**Calculated volume per atom, formation energy and maximum atomic spin moment of crystals of space group Fm-3m that contain phosphorus**

Listed here are 10 crystals of space group Fm-3m that contain phosphorus together with their volume per atom, formation energy and maximum atomic spin moment, which were computed with PBE using VASP. Unlike the other columns, the mean atomic mass is derived from the formula rather than calculated.

| crystal | volume per atom (Å³) | mean atomic mass (u) | formation energy (eV/atom) | max. spin moment of an atom (μB) |
|---|---|---|---|---|
| Mg3Mn20P6 | 12.24 | 46.8 | -0.21 | 1.9 |
| Mn3Pd20P6 | 15.17 | 85.5 | -0.44 | 4.3 |
| Mn3Ni20P6 | 11.57 | 52.6 | -0.39 | 4.0 |
| In2Ni21P6 | 11.76 | 56.8 | -0.41 | 0.0 |
| La3Ni20P6 | 12.94 | 61.3 | -0.50 | 0.0 |
| V3Cu8Pd12P6 | 14.54 | 73.2 | -0.15 | 2.5 |
| Co3Ni20P6 | 11.38 | 53.0 | -0.27 | 2.1 |
| Mn12Tl2Ni9P6 | 11.84 | 61.5 | -0.20 | 0.0 |
| Mn21In2P6 | 12.22 | 54.1 | -0.18 | 3.2 |
| V6Ni16P7 | 11.28 | 50.4 | -0.47 | 1.1 |

Among the entries, Mn3Pd20P6 has the largest volume per atom at 15.17 Å³, while V6Ni16P7 has the smallest, at 11.28 Å³. The mean atomic mass and the volume per atom tend to rise together: where the mean atomic mass is higher, the volume per atom is mostly larger too.

In2Ni21P6 and Mg3Mn20P6 go against this: In2Ni21P6 has the higher mean atomic mass of the two (56.8 u against 46.8 u), yet its volume per atom is smaller (11.76 Å³ against 12.24 Å³). Taken separately, the 6 crystals that contain nickel average 11.79 Å³ in volume per atom, and the rest average 13.54 Å³.